For 11 crystals of space group Cm, the table gives the band gaps as calculated with SCAN in VASP. The geometries come from an earlier relaxation with PBEsol. The mean atomic mass comes from the formula alone, not from the calculations. Whether every crystal listed here can be made is not determined by these calculations, and some are known only as calculated structures.

```
crystal       mean atomic mass (u)  band gap (eV)
Ge2Pb3C                     129.81            0.0
Ga2In4As5P                   83.69            0.2
ScGaN2                       35.67            2.2
ScAl2In3N6                   43.95            1.6
ScNbSi2Te8                  101.24            0.0
YAlO3                        32.78            4.1
Cs2Cu2Br3Cl3                 73.90            0.6
Sc2AlInO6                    32.77            3.5
GaAlAs2                      61.64            1.2
Ta3NbSe10                   101.82            0.0
ScAl2N3                      23.49            3.9
```

In most cases, a crystal whose mean atomic mass is higher has a smaller band gap. An exception: YAlO3, with a higher mean atomic mass than Sc2AlInO6 (32.78 u against 32.77 u), has a band gap of 4.1 eV, which is larger than the 3.5 eV of Sc2AlInO6. Averaged over the 5 crystals that contain aluminium, the band gap is 2.9 eV. Averaged over the others, it is 0.5 eV.